## How films that contain magnesium compare in surface energy and mean nearest-neighbour distance

For 7 films that contain magnesium, we calculate the surface energy and mean nearest-neighbour distance with rigid-ion Morse, running the calculations in LAMMPS, and collect the results in the table below.

<table>
<tr><th>crystal</th><th>crystal structure</th><th>film</th><th>surface energy (J/m²)</th><th>mean nearest-neighbour distance (Å)</th></tr>
<tr><td>MgZn2O3(100)</td><td>C2</td><td>4.8 Å</td><td>1.29</td><td>1.91</td></tr>
<tr><td>Mg5ZnO6(10-10)</td><td>P31m</td><td>5.0 Å</td><td>1.28</td><td>1.95</td></tr>
<tr><td>MgZn5O6(10-10)</td><td>P31m</td><td>4.9 Å</td><td>1.28</td><td>1.93</td></tr>
<tr><td>MgZn3O4(010)</td><td>Cm</td><td>8.2 Å</td><td>1.27</td><td>1.94</td></tr>
<tr><td>MgO(11-20)</td><td>P6_3/mmc</td><td>10.5 Å</td><td>1.17</td><td>2.01</td></tr>
<tr><td>MgZnO2(110)</td><td>P4/mmm</td><td>17.0 Å</td><td>1.05</td><td>2.10</td></tr>
<tr><td>Mg2Sn3O8(100)</td><td>C2/m</td><td>4.9 Å</td><td>0.62</td><td>1.99</td></tr>
</table>

Sort the crystals by mean nearest-neighbour distance, and their surface energies mostly run the other way. With a mean nearest-neighbour distance of 1.95 Å, Mg5ZnO6(10-10) outranks MgZn3O4(010) at 1.94 Å. Its surface energy, however, comes out higher: 1.28 J/m² for Mg5ZnO6(10-10) against 1.27 J/m² for MgZn3O4(010). MgZn2O3(100) has the highest surface energy in the table, 1.29 J/m², while Mg2Sn3O8(100) has the lowest, 0.62 J/m².